### Table of ionisation energy, band gap and electron affinity for films that contain bromine

Table 1 lists the ionisation energy, band gap and electron affinity of 10 films that contain bromine. I calculated all values with HSE06 in VASP 6.6.1. The crystal structures were relaxed beforehand with PBEsol.

| crystal | crystal structure | film | ionisation energy (eV) | band gap (eV) | electron affinity (eV) |
|---|---|---|---|---|---|
| RbBr(110) | CsCl type | 11.5 Å | 6.0 | 4.73 | 1.2 |
| CaBr2(001) | Pnnm | 10.8 Å | 7.3 | 5.51 | 1.8 |
| Rb2CaH3Br(001) | – | 15 Å, Br at the surface | 6.6 | 4.80 | 1.8 |
| CaCdAsBr(11-20) | P-6m2 | 9.6 Å | 4.9 | 2.18 | 2.7 |
| KSn2AsBr2(11-20) | P-6m2 | 4.2 Å | 4.8 | 1.80 | 3.0 |
| Tl2BrCl(11-20) | R-3m | 6.8 Å | 5.8 | 2.64 | 3.1 |
| Mg3BrF5(110) | – | 10 Å, Br at the surface | 5.6 | 2.37 | 3.3 |
| LiAg2Br3(010) | Cmmm | 8.4 Å | 5.8 | 2.29 | 3.5 |
| Cs2TiBr2Cl4(110) | Imm2 | 18.0 Å | 6.9 | 2.93 | 4.0 |
| Cs2SnBrCl5(100) | I4mm | 14.8 Å | 7.9 | 3.65 | 4.3 |

On the whole, the ionisation energy rises with the band gap: where the band gap is larger, the ionisation energy is mostly higher too. This does not hold for RbBr(110) and Cs2TiBr2Cl4(110). Although RbBr(110) has the larger band gap (4.73 eV against 2.93 eV), its ionisation energy (6.0 eV) is lower than that of Cs2TiBr2Cl4(110) (6.9 eV). The comparison of Rb2CaH3Br(001) with Cs2SnBrCl5(100) runs against the tendency too: the band gap is larger for Rb2CaH3Br(001) (4.80 eV) than for Cs2SnBrCl5(100) (3.65 eV), but the ionisation energy of Rb2CaH3Br(001) (6.6 eV) is lower than the 7.9 eV I calculate for Cs2SnBrCl5(100). In this set, the band gap is largest for CaBr2(001) and smallest for KSn2AsBr2(11-20), at 5.51 eV and 1.80 eV respectively. Splitting the table, the 3 crystals that contain calcium average 4.16 eV in band gap, while the others average 2.92 eV.